**Exercise: band gap and surface energy of films with (11-20) faces**

This exercise uses calculated data for 16 films with (11-20) faces. The table gives band gap and surface energy, obtained with PBEsol in the unnamed plane-wave code.

```
crystal            crystal structure    film  band gap (eV)  surface energy (J/m²)
AlInAs2(11-20)                   R3m   4.2 Å          1.684                  0.536
Zn4CdTeSe4(11-20)                R3m   6.1 Å          1.773                  0.327
La3YO6(11-20)                   P3m1   3.8 Å          2.814                  0.956
Mg2TeS(11-20)                   P3m1   8.6 Å          2.511                  0.348
FeCo6(11-20)                    R-3m   3.7 Å          0.000                  2.881
NbN(11-20)                   WC type   8.8 Å          0.000                  3.223
Al3InSb3As(11-20)                R3m  13.0 Å          0.354                  0.889
Ni6Pt(11-20)                    R-3m   5.1 Å          0.000                  2.482
ZnGeO3(11-20)                    R-3   5.0 Å          2.073                  1.133
Zr2AuIrSn2(11-20)                R3m   6.8 Å          0.000                  1.845
Hf2CoCuGe2(11-20)                R3m   4.1 Å          0.164                  2.062
Ta2C(11-20)                     R-3m   7.7 Å          0.000                  3.678
BaZnGaPt(11-20)                  R3m   4.4 Å          0.000                  0.827
Ta2AsP(11-20)                  P-6m2   8.3 Å          0.000                  2.560
Co3Ru4(11-20)                   R-3m   5.2 Å          0.000                  3.004
Hf2CN4(11-20)                  P-3m1   3.5 Å          1.567                  1.248
```

Of all the crystals, Ta2C(11-20) has the highest surface energy, with 3.678 J/m². At the other end stands Zn4CdTeSe4(11-20), with 0.327 J/m². A tendency appears when we sort by the surface energy. As the surface energy becomes higher, the band gap mostly becomes smaller. Hf2CoCuGe2(11-20) and BaZnGaPt(11-20) run against this tendency. Although Hf2CoCuGe2(11-20) has the higher surface energy (2.062 J/m², compared with 0.827 J/m² for BaZnGaPt(11-20)), its band gap of 0.164 eV is larger than the 0.000 eV of BaZnGaPt(11-20). Some crystals here contain zinc, namely 3 of them. Their surface energy averages 0.762 J/m². The rest average 1.978 J/m².